**Results for crystals that contain sulfur: formation energies**

The formation energies in this table rest on calculations with TPSS in VASP 6.6.1 and cover 11 crystals that contain sulfur. The calculations do not produce the mean atomic mass. The formula alone determines it.

| crystal | structure | mean atomic mass (u) | formation energy (eV/atom) |
|---|---|---|---|
| WS3 | ReO3 type | 70.0 | 0.058 |
| AlGa2Ag3S6 | P31m | 56.9 | -0.485 |
| ScPS4 | I-4 | 34.0 | -0.802 |
| Al2GaAg3S6 | P31m | 53.3 | -0.602 |
| Pb2SeS3 | Fmm2 | 98.3 | -0.347 |
| TiS | NiAs type | 40.0 | -1.497 |
| Ge3SeS2 | I4/mmm | 60.2 | -0.239 |
| Mg3SeS2 | I4/mmm | 36.0 | -1.491 |
| Sc2GaInS6 | P-6m2 | 46.7 | -1.136 |
| Ge2SeS | P4/mmm | 64.1 | -0.242 |
| Pb3SeS2 | I4/mmm | 127.4 | -0.578 |

In most pairs of crystals, the one with the higher formation energy also has the higher mean atomic mass. Compared with Pb3SeS2, Ge3SeS2 has a higher formation energy (-0.239 eV/atom against -0.578 eV/atom) and still a mean atomic mass that is lower (60.2 u against 127.4 u). The table places WS3 at the top in formation energy with 0.058 eV/atom and TiS at the bottom with -1.497 eV/atom.